### Crystals of two elements compared by transverse speed of sound, Poisson's ratio and longitudinal speed of sound

Below are 15 crystals of two elements with their transverse speed of sound, Poisson's ratio and longitudinal speed of sound. The values come from PET-OMat-S calculations in UPET. The mean atomic mass column is obtained from the formula, not from the calculations.

| crystal | structure | transverse speed of sound (km/s) | mean atomic mass (u) | Poisson's ratio | longitudinal speed of sound (km/s) |
|---|---|---|---|---|---|
| SiC | P-6m2 | 7.9 | 20.0 | 0.11 | 12.013 |
| Al2S3 | R-3c | 4.2 | 30.0 | 0.27 | 7.598 |
| Sc4C3 | R-3m | 3.6 | 30.8 | 0.35 | 7.344 |
| VNi2 | Immm | 3.1 | 56.1 | 0.32 | 6.124 |
| Co7Ni | Pmm2 | 3.2 | 58.9 | 0.25 | 5.577 |
| CoCu | Amm2 | 2.7 | 61.2 | 0.33 | 5.308 |
| Co7W | Fm-3m | 3.1 | 74.5 | 0.27 | 5.458 |
| MgCd3 | P-6m2 | 1.0 | 90.4 | 0.41 | 2.660 |
| CuPd3 | Cmmm | 2.1 | 95.7 | 0.37 | 4.527 |
| Cu3Au | Cu3Au type | 1.9 | 96.9 | 0.37 | 4.046 |
| RhRu3 | Imm2 | 3.6 | 101.5 | 0.27 | 6.376 |
| La3Al | Cu3Au type | 1.7 | 110.9 | 0.28 | 3.166 |
| CoPt | P4/nmm | 2.4 | 127.0 | 0.31 | 4.568 |
| W5Mo2 | C2/m | 2.9 | 158.7 | 0.29 | 5.309 |
| CoOs5 | R32 | 3.1 | 168.3 | 0.26 | 5.458 |

Crystals with a higher transverse speed of sound mostly have a higher longitudinal speed of sound as well. Compare Co7Ni with VNi2: the transverse speed of sound is 3.2 km/s and 3.1 km/s respectively, so Co7Ni has the higher transverse speed of sound, yet its longitudinal speed of sound is lower (5.577 km/s against 6.124 km/s). At 12.013 km/s, the longitudinal speed of sound of SiC is the highest in the table. That of MgCd3, 2.660 km/s, is the lowest.